# Reading a table of density, volume per atom and minimum direct gap for crystals that contain silicon

We calculated the density, volume per atom and minimum direct gap of 10 crystals that contain silicon with MS2, running the calculations in VASP. The table gathers the results. Note the difference in origin: the mean atomic mass follows from the formula, not from the calculations.

| crystal | mean atomic mass (u) | density (g/cm³) | volume per atom (Å³) | minimum direct gap (eV) |
|---|---|---|---|---|
| SiO2 (rutile) | 20.03 | 4.3 | 7.8 | 6.2 |
| Hf2SiSnO8 (P2) | 52.65 | 8.1 | 10.8 | 4.4 |
| TiSiO4 (P2/c) | 23.32 | 3.9 | 9.9 | 3.1 |
| Hf3Si3N8 (R3) | 52.27 | 7.6 | 11.5 | 3.0 |
| Zr2HfSiO8 (C2/m) | 43.08 | 6.3 | 11.3 | 2.8 |
| Si5GeSnC5 (R3) | 32.65 | 4.3 | 12.6 | 2.5 |
| Mg2Si (antifluorite) | 25.56 | 2.0 | 21.0 | 2.4 |
| Hf2SiPbO8 (P2) | 60.02 | 8.9 | 11.2 | 2.4 |
| CrSi2 (P6_222) | 36.06 | 5.2 | 11.6 | 1.0 |
| Si7Sn (P-43m) | 39.41 | 3.0 | 21.6 | 0.6 |

Sort the rows by minimum direct gap and the volume per atom mostly drops as you go, so a larger minimum direct gap usually means a smaller volume per atom. The trend breaks for Hf3Si3N8 and Hf2SiPbO8: Hf3Si3N8 has a larger minimum direct gap (3.0 eV, against 2.4 eV for Hf2SiPbO8), but the volume per atom of Hf3Si3N8 is larger, at 11.5 Å³ against 11.2 Å³. Calculations like these do not tell us whether all of these crystals can actually be made. Some of them exist only on paper.